Here are volume per atom and minimum optical phonon frequency for 12 crystals of space group P4/mmm. The calculations used PBE and were carried out in VASP.

| crystal | volume per atom (Å³) | min. optical phonon at Γ (cm⁻¹) |
|---|---|---|
| TiNbCN | 10.471 | 227 |
| HfTiCN | 11.060 | 218 |
| MnFeCo2 | 11.656 | 198 |
| Al2NiRu | 12.902 | 158 |
| Ga2Ru | 17.245 | 119 |
| Ba2TaGaO6 | 13.657 | 77 |
| Al3Ag | 16.769 | 68 |
| Sr2BiH | 31.900 | 40 |
| YTaPb2O6 | 15.015 | -248 |
| LiPSe2 | 18.271 | -355 |
| LiZr2PO6 | 13.741 | -397 |
| WMoO6 | 14.012 | -418 |

The volume per atom ranges from 10.471 Å³ for TiNbCN to 31.900 Å³ for Sr2BiH. Crystals with a larger volume per atom mostly have a lower minimum optical phonon frequency.

Ga2Ru and LiZr2PO6 run against this tendency. The volume per atom of Ga2Ru is larger, at 17.245 Å³ against 13.741 Å³. Yet its minimum optical phonon frequency is higher, at 119 cm⁻¹ against -397 cm⁻¹. The tendency also fails for Sr2BiH and WMoO6. Sr2BiH has the larger volume per atom of the two, with 31.900 Å³ compared to 14.012 Å³. Its minimum optical phonon frequency of 40 cm⁻¹ is nevertheless higher than the -418 cm⁻¹ of WMoO6. Ba2TaGaO6 and LiZr2PO6 have nearly the same volume per atom, 13.657 Å³ and 13.741 Å³. Their minimum optical phonon frequencies differ clearly, at 77 cm⁻¹ and -397 cm⁻¹.

A negative value in the phonon table stands for an imaginary frequency. An imaginary frequency means the structure is not stable in this form. Not every crystal listed here is known to be synthesizable. Some are hypothetical.